**Calculated outward shift of the neighbours, maximum shift of a host atom and gap between filled and empty levels of point defects in crystals that contain bismuth**

The table below lists the outward shift of the neighbours, maximum shift of a host atom and gap between filled and empty levels of 9 point defects in crystals that contain bismuth, all calculated with r2SCAN+D4 in the unnamed code.

| crystal | crystal structure | defect | mean outward shift of neighbours (Å) | max. shift of a host atom (Å) | gap between filled and empty levels (eV) |
|---|---|---|---|---|---|
| Bi2SeO5 | Aem2 | O vacancy (site 4 of 6), cell of 31 atoms | -0.17 | 0.49 | 2.0 |
| KBiS2 | R-3m | S vacancy, cell of 27 atoms | -0.04 | 0.19 | 1.3 |
| Bi2Te3 | – | Te vacancy (3-fold site), sheet, cell of 34 atoms | -0.11 | 0.17 | 0.7 |
| AlGa2InBiSbAs2 | Pm | Sb vacancy, cell of 31 atoms | -0.28 | 1.41 | 0.0 |
| Al2In2BiP3 | Pm | Bi-on-In antisite (next to 1 Bi and 3 P), cell of 32 atoms | 0.19 | 0.26 | 0.5 |
| BiSb3Te4S2 | R3m | Bi-on-Te antisite (site 3 of 4), cell of 30 atoms | -0.04 | 0.27 | 0.0 |
| RbBiTe2 | P6_3/mmc | Bi vacancy, cell of 31 atoms | 0.00 | 0.03 | 0.0 |
| Ba2BiSbCl2O4 | Amm2 | Cl vacancy (21-fold site), cell of 29 atoms | 0.00 | 0.04 | 0.6 |
| SiBiTe3 | – | Te-on-Bi antisite, sheet, cell of 30 atoms | -0.02 | 0.03 | 0.0 |

For this set, the outward shift of the neighbours and the gap between filled and empty levels appear to be unrelated. If we separate the 4 crystals that contain tellurium from the rest, the mean gap between filled and empty levels is 0.2 eV for the first group and 0.9 eV for the second.